Films with (11-20) faces: ionisation energy and electron affinity

Below are ionisation energy and electron affinity of 11 films with (11-20) faces, all computed with PBE in the unnamed code.

```
crystal	crystal structure	film	ionisation energy (eV)	electron affinity (eV)
Al4BiSbAs2(11-20)	R3m	4.3 Å	5.211	3.6
Ga2InAs2P(11-20)	P3m1	6.2 Å	5.101	4.6
MgO(11-20)	wurtzite	6.6 Å	5.674	2.6
AlN(11-20)	P6_3/mmc	6.6 Å	4.892	2.9
GeTe(11-20)	R3m	6.3 Å	4.996	4.3
Ga5In10Sb4As11(11-20)	–	11 Å, Sb at the surface	4.686	4.1
GaBP2(11-20)	P3m1	5.3 Å	5.319	5.2
GePb4C3(11-20)	P3m1	9.8 Å	4.178	4.1
ScInN2(11-20)	R-3m	6.5 Å	4.280	4.2
CdPbSeS(11-20)	R3m	10.6 Å	5.210	3.6
YAuS2(11-20)	P3m1	11.0 Å	4.063	3.3
```

The highest ionisation energy belongs to MgO(11-20) (5.674 eV), the lowest to YAuS2(11-20) (4.063 eV). No clear link between electron affinity and ionisation energy appears here.